# Results for films that contain zinc, ionisation energy, band gap and electron affinity

Here are the calculated ionisation energy, band gap and electron affinity for 6 films that contain zinc, obtained with optB86b-vdW in VASP 6.6.1. Structure relaxation was done earlier, with r2SCAN.

```
crystal          crystal structure   film  ionisation energy (eV)  band gap (eV)  electron affinity (eV)
ZnHgS2(11-20)                  R3m  7.9 Å                    6.02           1.36                    4.66
ZnHgTeSe(11-20)                R3m  8.6 Å                    5.40           1.05                    4.35
Zn5TeS4(100)                 I-4m2  7.8 Å                    5.19           1.38                    3.81
ZnS(10-10)                wurtzite  6.6 Å                    6.10           2.34                    3.75
BaZn2P2(100)                I4/mmm  7.9 Å                    3.96           0.37                    3.59
ZnTe(110)              zinc blende  4.3 Å                    5.48           2.29                    3.19
```

As a tendency, a larger band gap goes with a higher ionisation energy. Zn5TeS4(100) and ZnHgS2(11-20) go against this. The band gap of Zn5TeS4(100) is larger (1.38 eV against 1.36 eV), but its ionisation energy is lower (5.19 eV against 6.02 eV). Of the crystals in the table, ZnS(10-10) has the highest ionisation energy, 6.10 eV, and BaZn2P2(100) the lowest ionisation energy, 3.96 eV.